For 8 crystals that contain silicon, the volume per atom and formation energy listed here were obtained from calculations with PBEsol, carried out in Quantum ESPRESSO.

```json
[
  {"crystal": "SiPbB2O6 (R-3)", "volume per atom (Å³)": 10.4, "formation energy (eV/atom)": -2.32},
  {"crystal": "WMoSi4 (Cmme)", "volume per atom (Å³)": 13.3, "formation energy (eV/atom)": -0.53},
  {"crystal": "Si6GeCO16 (P-4)", "volume per atom (Å³)": 13.4, "formation energy (eV/atom)": -2.47},
  {"crystal": "Pd2Si (P-62m)", "volume per atom (Å³)": 13.9, "formation energy (eV/atom)": -0.75},
  {"crystal": "ZrSi5Ge3C3 (P3m1)", "volume per atom (Å³)": 14.6, "formation energy (eV/atom)": 0.04},
  {"crystal": "Si9C (I-4m2)", "volume per atom (Å³)": 17.8, "formation energy (eV/atom)": 0.16},
  {"crystal": "MgZnSiGeP4 (I-4)", "volume per atom (Å³)": 20.2, "formation energy (eV/atom)": -0.29},
  {"crystal": "SiGe (R3m)", "volume per atom (Å³)": 21.3, "formation energy (eV/atom)": 0.02}
]
```

A tendency is apparent: the formation energy is mostly higher in those crystals where the volume per atom is larger. Compare MgZnSiGeP4 and ZrSi5Ge3C3: the volume per atom is larger for MgZnSiGeP4 (20.2 Å³ against 14.6 Å³), whereas the formation energy of MgZnSiGeP4 is lower (-0.29 eV/atom against 0.04 eV/atom). This does not follow the tendency. An additional case of this kind is given by SiGe and Si9C, for which the larger volume per atom belongs to SiGe (21.3 Å³, compared with 17.8 Å³ for Si9C), whereas the formation energy of SiGe is lower (0.02 eV/atom, compared with 0.16 eV/atom). The values of formation energy lie between -2.47 eV/atom, found for Si6GeCO16, and 0.16 eV/atom, found for Si9C. Although the volume per atom of WMoSi4 (13.3 Å³) is close to that of Si6GeCO16 (13.4 Å³), their formation energies differ markedly: -0.53 eV/atom against -2.47 eV/atom.